**Crystals of the WC type: lattice parameter a and density**

The rows hold 8 crystals of the WC type. Their lattice parameter a and density are calculated values, obtained with SevenNet-0 in SevenNet 0.13.0.

```json
[
  {"crystal": "AlSn", "a (Å)": 4.174, "density (g/cm³)": 4.8},
  {"crystal": "HfTe", "a (Å)": 3.682, "density (g/cm³)": 10.9},
  {"crystal": "HfSe", "a (Å)": 3.504, "density (g/cm³)": 10.9},
  {"crystal": "HfS", "a (Å)": 3.392, "density (g/cm³)": 10.1},
  {"crystal": "ZrHf", "a (Å)": 3.217, "density (g/cm³)": 9.7},
  {"crystal": "NbRu", "a (Å)": 2.925, "density (g/cm³)": 9.9},
  {"crystal": "IrRu", "a (Å)": 2.747, "density (g/cm³)": 17.1},
  {"crystal": "MnCo", "a (Å)": 2.419, "density (g/cm³)": 9.1}
]
```

AlSn has the largest lattice parameter a in the table, 4.174 Å. MnCo has the smallest lattice parameter a, 2.419 Å. Here the density of a crystal does not help to predict its lattice parameter a. Replacing one element by the next in its group gives HfS 3.392 Å, HfSe 3.504 Å, HfTe 3.682 Å. The lattice parameter a increases each time.